The following table gives the density of states near the Fermi level and work function of 15 films that contain titanium, as calculated with PBE+rVV10L in VASP. These calculations were performed on structures relaxed in advance with PBE.

| crystal | crystal structure | film | DOS within 0.2 eV of the Fermi level (states/eV per atom) | work function (eV) |
|---|---|---|---|---|
| Hf2TiCN2(010) | Imm2 | 9.0 Å | 0.271 | 2.86 |
| TiGe2(010) | Fddd | 13.0 Å | 0.486 | 4.58 |
| TiSnTe4(110) | Imma | 11.4 Å | 0.489 | 4.77 |
| TiN(001) | rock salt | 8.5 Å | 0.576 | 2.89 |
| TiSi2(001) | Fddd | 10.7 Å | 0.586 | 3.76 |
| TiTaMo2Si4(100) | – | 8 Å, Ta at the surface | 0.599 | 4.55 |
| TiS(10-10) | NiAs type | 5.6 Å | 0.631 | 3.95 |
| TiAl4(001) | – | 10 Å, Al at the surface | 0.647 | 3.85 |
| TiAl3Ga(001) | – | 10 Å, Ga at the surface | 0.647 | 4.12 |
| Ti2N(100) | rutile | 19.8 Å | 0.739 | 3.42 |
| TiGa3(100) | I4/mmm | 7.6 Å | 0.775 | 4.42 |
| TiAg2(0001) | – | 14 Å, Ti at the surface | 0.878 | 4.50 |
| HfTiN(100) | Pmn2_1 | 6.3 Å | 1.014 | 3.33 |
| TiMo(100) | Cmmm | 14.3 Å | 1.328 | 3.81 |
| TiW(010) | Cmmm | 9.1 Å | 1.485 | 4.74 |

Among these crystals, Hf2TiCN2(010) had the smallest work function (2.86 eV) and TiSnTe4(110) the largest (4.77 eV). Within this set of crystals, the work function and the density of states near the Fermi level showed no clear connection.